The following values of formation energy and lattice parameter a were calculated for 14 crystals of space group P-6m2 that contain tellurium with r2SCAN+D3(BJ), using VASP.

```
crystal	formation energy (eV/atom)	a (Å)
TiTaTe2S2	-0.909	3.45
GaInTe2	-0.418	4.19
AlInTe2	-0.424	4.19
HgSnTeSe	-0.038	4.45
WTeS	-0.445	3.33
MoTeSe	-0.498	3.41
ReWTe2S2	-0.203	3.40
InTe	-0.450	4.32
TaTeS	-0.761	3.47
ReTeS	-0.065	3.36
Mo2TeSe3	-0.618	3.36
TaMoTe2S2	-0.766	3.40
TaWTe2S2	-0.659	3.41
ZnSnTeSe	-0.230	4.20
```

Sorting by the formation energy does not bring the lattice parameter a into any recognizable order.